Crystals that contain gallium: elastic constant C12, elastic constant C13, volume per atom and shear modulus

For 17 crystals that contain gallium, the elastic constant C12, elastic constant C13, volume per atom and shear modulus given here were calculated with MACE-MPA-0+D3(BJ), using MACE 0.3.16.

```
crystal,structure,C12 (GPa),C13 (GPa),volume per atom (Å³),shear modulus (GPa)
GaTlTeSe,R3m,23.3,12.44,29.92,14.8
GaTe,P6_3mc,26.9,13.81,29.12,19.6
Ga3In5Se8,P3m1,27.4,11.23,28.06,16.4
GaIn3As2P2,P-4m2,31.9,56.26,25.73,26.1
Ga3B2SbAs4,R3m,36.4,63.27,19.69,24.6
GaInSb2,P3m1,38.7,27.09,31.67,21.4
GaSb,wurtzite,41.5,29.34,28.63,27.0
Ga2In3As3P2,R3m,46.8,38.09,25.30,25.4
Al2GaInN4,P-4m2,48.9,145.45,11.78,91.0
GaAlAs2,P3m1,65.6,46.93,22.92,33.4
AlGaAu2O4,R-3m,104.0,92.07,11.74,61.9
YSc3GaN5,R3m,116.2,97.85,11.45,126.3
Sc2GaInO6,R-3,123.2,73.80,12.22,66.7
Ga5BN6,R3,131.7,77.96,10.23,102.3
ScAlGa2N4,P-42m,144.2,140.57,11.82,77.8
ScGa2InO6,R3,152.3,101.51,10.98,74.0
Al5GaN6,R32,237.3,148.15,9.91,117.7
```

At the upper end of the shear modulus values stands YSc3GaN5, with 126.3 GPa. At the lower end stands GaTlTeSe, with 14.8 GPa. Crystals with a higher elastic constant C13 tend, on the whole, to have a higher shear modulus as well. The tendency does not hold for Ga3B2SbAs4 and GaSb. With an elastic constant C13 of 63.27 GPa, Ga3B2SbAs4 exceeds GaSb (29.34 GPa) in this respect, but its shear modulus of 24.6 GPa is lower than that of GaSb, which is 27.0 GPa. A mean shear modulus of 103.0 GPa is found for the 5 entries that contain nitrogen, compared with 34.3 GPa for the rest of the table.